We calculate the volume per atom and density of 8 crystals of space group P4/nmm with PBE, running the unnamed code, and collect the results in this table. Unlike the other columns, the mean atomic mass follows from the formula rather than from the calculations.

| crystal | volume per atom (Å³) | density (g/cm³) | mean atomic mass (u) |
|---|---|---|---|
| KTi | 37.0 | 2.0 | 43 |
| Sr2P | 31.2 | 3.7 | 69 |
| BaLiMnF | 20.1 | 4.5 | 55 |
| SbBr | 27.5 | 6.1 | 101 |
| LaNbF2 | 17.7 | 6.3 | 67 |
| BeCdRe | 15.4 | 11.1 | 103 |
| ZnOsTe | 19.0 | 11.2 | 128 |
| AlAu2 | 18.1 | 12.9 | 140 |

In most cases, a crystal whose volume per atom is larger has a lower density. The tendency does not hold for ZnOsTe and LaNbF2. Although ZnOsTe has a larger volume per atom (19.0 Å³, against 17.7 Å³ for LaNbF2), its density of 11.2 g/cm³ is higher than the 6.3 g/cm³ of LaNbF2.

Heavier atoms explain why ZnOsTe outweighs LaNbF2 in density even with a larger volume per atom: the mean atomic mass is 128 u for ZnOsTe and 67 u for LaNbF2. KTi has the largest volume per atom in the table, at 37.0 Å³, and BeCdRe has the smallest, at 15.4 Å³.

As a rule, PBE slightly overestimates volumes, so the densities it gives are slightly too low.